### A table of point defects in crystals that contain carbon with change in volume per atom and gap between filled and empty levels

The change in volume per atom and gap between filled and empty levels below are computed values. We got them with r2SCAN+rVV10 in the unnamed plane-wave code, for 13 point defects in crystals that contain carbon.

\begin{tabular}{lrrrr}
\hline
crystal & crystal structure & defect & change in volume (\%) & gap between filled and empty levels (eV) \\
\hline
ZnCN2 & I-42d & Se-doped, cell of 32 atoms & 5.1 & 1.25 \\
C & R-3m & 1.92\% S & 3.1 & 0.04 \\
SiC & P6\_3mc & Ge-doped, cell of 32 atoms & 0.9 & 2.53 \\
Al4CO4 & Cmc2\_1 & 3.12\% Pb & 1.3 & 1.06 \\
Al4SeC2S & I-4 & Cl-doped, cell of 64 atoms & -0.3 & 0.00 \\
Y2C3N6 & C2/m & Se-doped, cell of 33 atoms & 5.0 & 1.06 \\
Mg2C & antifluorite & Se-doped, cell of 48 atoms & 2.4 & 0.83 \\
HgCN2 & P2\_1/c & Cd-doped, cell of 32 atoms & -2.1 & 2.15 \\
Al6C3N2 & R-3m & Ga-doped, cell of 44 atoms & 0.2 & 0.03 \\
Al4C3 & R-3m & As-doped, cell of 63 atoms & 2.6 & 0.00 \\
Y2CN2O2 & P6\_3/mmc & B-doped, cell of 42 atoms & 0.3 & 0.00 \\
TiSiC2 & R3m & Zr-doped, −1\% biaxial strain in the (0001) plane, cell of 64 atoms & 0.5 & 1.45 \\
Sc4C3 & I-43d & Sb-doped, cell of 28 atoms & 1.6 & 0.82 \\
\hline
\end{tabular}

In this set of crystals, the change in volume per atom and the gap between filled and empty levels don't show a clear connection. Split the table. The 4 crystals that contain aluminium have a mean gap between filled and empty levels of 0.27 eV. The others have 1.13 eV.